### Point defects in crystals that contain indium: maximum shift of a host atom and defect formation energy

Values of maximum shift of a host atom and defect formation energy for 10 point defects in crystals that contain indium are given below. They were computed with VASP using PBEsol.

| crystal | crystal structure | defect | max. shift of a host atom (Å) | defect formation energy (eV) |
|---|---|---|---|---|
| Al4GaInN6 | P3m1 | N vacancy (site 2 of 6), cell of 35 atoms | 0.059 | 5.72 |
| InB4Sb4P | I-4 | Sb interstitial, cell of 31 atoms | 1.664 | 4.51 |
| ScInN2 | P3m1 | N vacancy (next to 1 In and 3 Sc), −1% biaxial strain in the (0001) plane, cell of 35 atoms | 0.236 | 3.23 |
| GaIn2Sb3 | P3m1 | Sb vacancy (next to 4 In), cell of 23 atoms | 0.976 | 2.04 |
| Al5InSb6 | C222 | Al interstitial, cell of 25 atoms | 2.635 | 2.03 |
| Ga5In3N8 | P3m1 | In-on-Ga antisite (site 5 of 5), cell of 48 atoms | 0.165 | 1.10 |
| LiIn | CsCl type | N interstitial, cell of 33 atoms | 0.424 | 0.82 |
| AlGa2InP4 | I-42m | Li interstitial, cell of 33 atoms | 0.117 | 0.33 |
| AlGa2InSe6 | R3 | Ga interstitial, cell of 31 atoms | 1.866 | -0.23 |
| AlIn2N3 | P3m1 | Al-on-In antisite (site 1 of 2), cell of 24 atoms | 0.236 | -2.94 |

Maximum shift of a host atom ranges from 0.059 Å for the N vacancy in Al4GaInN6 to 2.635 Å for the Al interstitial in Al5InSb6. Defect formation energy and maximum shift of a host atom show no clear relation in this table. For the Sb vacancy in GaIn2Sb3 and the Al interstitial in Al5InSb6, defect formation energy is nearly the same, 2.04 eV and 2.03 eV. Maximum shift of a host atom, at 0.976 Å and 2.635 Å, is clearly different.

All defects are neutral, and defect energies are given relative to the pure elements as the source and sink of atoms.